**Crystals of two elements and their calculated formation energy and density**

We used SIESTA 5.4.2 with AM05 to calculate the formation energy and density of 9 crystals of two elements, and the table summarizes what came out.

```json
[
  {"crystal": "Si7Ge9 (Cm)", "formation energy (eV/atom)": 0.02, "density (g/cm³)": 4.02},
  {"crystal": "VTe (Cmcm)", "formation energy (eV/atom)": -0.12, "density (g/cm³)": 7.00},
  {"crystal": "BiSb (R3m)", "formation energy (eV/atom)": -0.01, "density (g/cm³)": 8.32},
  {"crystal": "AuPb2 (I4/mcm)", "formation energy (eV/atom)": -0.06, "density (g/cm³)": 13.18},
  {"crystal": "VAl3 (I4/mmm)", "formation energy (eV/atom)": -0.30, "density (g/cm³)": 3.81},
  {"crystal": "ZrCu (Cmcm)", "formation energy (eV/atom)": -0.10, "density (g/cm³)": 7.63},
  {"crystal": "TaCu (Cmcm)", "formation energy (eV/atom)": 0.11, "density (g/cm³)": 14.03},
  {"crystal": "ZrO2 (P2_1/c)", "formation energy (eV/atom)": -3.52, "density (g/cm³)": 5.82},
  {"crystal": "NaBr (rock salt)", "formation energy (eV/atom)": -1.68, "density (g/cm³)": 3.12}
]
```

On the whole, crystals with a higher density also tend to have a higher formation energy, although the trend is not without exceptions. ZrCu and Si7Ge9 go against this tendency: with a density of 7.63 g/cm³, ZrCu exceeds Si7Ge9 (4.02 g/cm³) in this respect, yet its formation energy, -0.10 eV/atom, is lower than that of Si7Ge9, 0.02 eV/atom. Of all the crystals listed, TaCu has the highest density (14.03 g/cm³) and NaBr the lowest (3.12 g/cm³).